In a series of Quantum ESPRESSO 7.5 calculations with PBEsol, the Poisson's ratio, entropy at 298 K, Grüneisen parameter and density were determined for 12 crystals that contain mercury, and the table summarizes the outcome.

<table>
<tr><th>crystal</th><th>structure</th><th>Poisson's ratio</th><th>entropy at 298 K (J/(K·mol of atoms))</th><th>Grüneisen parameter at 300 K</th><th>density (g/cm³)</th></tr>
<tr><td>BaHg</td><td>CsCl type</td><td>0.2609</td><td>59.65</td><td>1.548</td><td>8.18</td></tr>
<tr><td>Zr3Hg</td><td>Pm-3n</td><td>0.2627</td><td>38.22</td><td>1.625</td><td>9.38</td></tr>
<tr><td>HgAl2Se4</td><td>I-4</td><td>0.2669</td><td>36.65</td><td>0.595</td><td>5.38</td></tr>
<tr><td>BaSr2Hg3</td><td>P-3m1</td><td>0.2764</td><td>56.53</td><td>1.638</td><td>8.03</td></tr>
<tr><td>Y2ZnHg</td><td>Heusler</td><td>0.3095</td><td>46.85</td><td>1.436</td><td>7.88</td></tr>
<tr><td>YHg</td><td>CsCl type</td><td>0.3337</td><td>50.75</td><td>1.713</td><td>9.76</td></tr>
<tr><td>ZnHg3Te4</td><td>P-43m</td><td>0.3448</td><td>50.09</td><td>0.678</td><td>7.42</td></tr>
<tr><td>HgCdTe2</td><td>P3m1</td><td>0.3565</td><td>50.70</td><td>0.463</td><td>6.82</td></tr>
<tr><td>ZnHg3S4</td><td>P-43m</td><td>0.3666</td><td>40.16</td><td>0.499</td><td>6.96</td></tr>
<tr><td>Cd3HgSe4</td><td>P-43m</td><td>0.3711</td><td>44.87</td><td>0.383</td><td>6.24</td></tr>
<tr><td>Cd2HgS3</td><td>P3m1</td><td>0.3738</td><td>38.94</td><td>0.320</td><td>5.77</td></tr>
<tr><td>HgS</td><td>wurtzite</td><td>0.3804</td><td>44.09</td><td>0.304</td><td>7.58</td></tr>
</table>

- The Poisson's ratio of HgS, 0.3804, is the highest in the set, whereas that of BaHg, 0.2609, is the lowest.
- As a rule, though not without exceptions, the crystals with a higher Poisson's ratio are those with a smaller Grüneisen parameter.
- One pair that departs from this trend is YHg and BaHg. Although the Poisson's ratio of YHg is higher (0.3337 compared with 0.2609), its Grüneisen parameter of 1.713 is larger than the 1.548 found for BaHg.
- If only the 3 crystals that contain sulfur are considered, the average Poisson's ratio is 0.3736, whereas the other crystals give an average of 0.3092.
- With Poisson's ratio values of 0.2627 and 0.2669, Zr3Hg and HgAl2Se4 are nearly equal in this respect, while their Grüneisen parameter values, 1.625 and 0.595, are clearly apart.